Films that contain tin: calculated electron affinity, ionisation energy, band gap and mean nearest-neighbour distance

Table 1 gives calculated values of electron affinity, ionisation energy, band gap and mean nearest-neighbour distance for 9 films that contain tin. The calculations used LDA and were run in CP2K 2026.2.

| crystal | crystal structure | film | electron affinity (eV) | ionisation energy (eV) | band gap (eV) | mean nearest-neighbour distance (Å) |
|---|---|---|---|---|---|---|
| GeSnTe2(11-20) | – | 8 Å, Sn at the surface | 4.24 | 4.5 | 0.2 | 2.8554 |
| CdSnTe2(11-20) | R-3m | 4.4 Å | 4.38 | 5.1 | 0.7 | 2.8087 |
| SnPb2S3(010) | Immm | 8.8 Å | 3.82 | 4.3 | 0.5 | 2.7908 |
| GeSnTeSe(11-20) | R3m | 6.3 Å | 4.36 | 4.8 | 0.4 | 2.6151 |
| CdSnAs2(11-20) | R-3m | 4.0 Å | 4.06 | 5.2 | 1.1 | 2.5096 |
| GeSnS2(010) | Cm | 5.9 Å | 4.04 | 4.5 | 0.5 | 2.4043 |
| TiSnS4(110) | Imma | 7.5 Å | 5.62 | 6.2 | 0.5 | 2.3620 |
| CaSnO3(10-11) | R-3 | 4.5 Å | 2.39 | 4.9 | 2.5 | 2.0968 |
| MgSnN2(11-20) | R3m | 6.8 Å | 4.95 | 5.3 | 0.4 | 1.9796 |

In most cases, a higher ionisation energy goes with a larger electron affinity. CaSnO3(10-11) runs against this tendency when compared with GeSnTe2(11-20). Its ionisation energy is higher, with 4.9 eV as opposed to 4.5 eV. Its electron affinity, however, is smaller, with 2.39 eV as opposed to 4.24 eV. Across the table, the electron affinity is largest for TiSnS4(110) and smallest for CaSnO3(10-11). The two values are 5.62 eV and 2.39 eV.